Computed values of density and mean nearest-neighbour distance for crystals that contain cadmium

The table below lists the density and mean nearest-neighbour distance of 6 crystals that contain cadmium, as calculated with LDA+U in Quantum ESPRESSO. The mean atomic mass given in the table is derived from the composition rather than from the calculations.

| crystal | density (g/cm³) | mean atomic mass (u) | mean nearest-neighbour distance (Å) |
|---|---|---|---|
| Cr2CdS4 (spinel) | 4.410 | 49.23 | 2.3976 |
| VCdO3 (Cmmm) | 4.518 | 42.27 | 1.8711 |
| Cd4SeS3 (P3m1) | 5.238 | 78.10 | 2.5109 |
| Mg5CdO6 (P-6m2) | 3.941 | 27.49 | 2.0398 |
| VCdO3 (Cmcm) | 4.512 | 42.27 | 1.8443 |
| ZnCdO2 (Cmmm) | 6.192 | 52.45 | 1.9987 |

At the upper end of the range of densities stands ZnCdO2 with 6.192 g/cm³, and at the lower end Mg5CdO6 with 3.941 g/cm³. As a rule, those crystals whose density is higher also have a mean atomic mass that is higher. Not every pair follows the trend. VCdO3 (Cmmm), whose density is higher than that of Cr2CdS4 (4.518 g/cm³ versus 4.410 g/cm³), has a mean atomic mass of 42.27 u, which is lower than the 49.23 u found for Cr2CdS4.